Point defects in crystals that contain mercury: change in volume per atom and distance to the site's neighbours

Below are 14 point defects in crystals that contain mercury. For each one the table gives the change in volume per atom and distance to the site's neighbours, as calculated with PBE in VASP.

| crystal | crystal structure | defect | change in volume (%) | mean distance to neighbours (Å) |
|---|---|---|---|---|
| CdHgSeS | R3m | 14.3% Cu | -2.860 | 2.3811 |
| Cd3Hg2Te5 | I-4m2 | 10% As | -2.457 | 2.6346 |
| CdHgTeS | Pmm2 | 25% Au, +2% biaxial strain in the (001) plane | -1.779 | 2.6400 |
| Hg2TeSe | R3m | Ag-doped, cell of 28 atoms | -1.327 | 2.7154 |
| Al2HgS4 | spinel | 6.25% Co | -0.922 | 2.3192 |
| Cd4Hg2Se3S3 | P3m1 | 25% Ga | -0.842 | 2.5074 |
| Cd3HgSe2S2 | Pm | Al-doped, cell of 32 atoms | -0.698 | 2.3552 |
| LaHg | CsCl type | Na-doped, cell of 32 atoms | -0.594 | 3.3838 |
| Zn2Cd5HgSe8 | P3m1 | 20% Sb | 0.772 | 2.9435 |
| Hg2PI | R3m | 25% Se | 1.721 | 2.7831 |
| Cd5HgTe4Se2 | P3m1 | I-doped, cell of 36 atoms | 2.741 | 3.1422 |
| ZnCdHgS3 | P3m1 | 8.33% Sb | 2.878 | 2.6778 |
| ZnHg2SeS2 | P3m1 | 12.5% Br | 3.603 | 2.9922 |
| ZnCd2Hg3Se6 | Cm | 8.33% Cl | 3.626 | 3.0778 |

At the top end of the change in volume per atom range sits ZnCd2Hg3Se6 with 8.33% Cl with 3.626 %, and at the bottom end sits CdHgSeS with 14.3% Cu with -2.860 %. On the whole, change in volume per atom and distance to the site's neighbours go together here: where the change in volume per atom is larger, the distance to the site's neighbours is usually larger too. Exceptions exist. Take Al-doped Cd3HgSe2S2: its change in volume per atom, -0.698 %, is larger than that of CdHgTeS with 25% Au, -1.779 %. Yet its distance to the site's neighbours, 2.3552 Å, is smaller than that of CdHgTeS with 25% Au, 2.6400 Å. The 4 crystals that contain zinc have a mean change in volume per atom of 2.720 %. The rest average -0.702 %.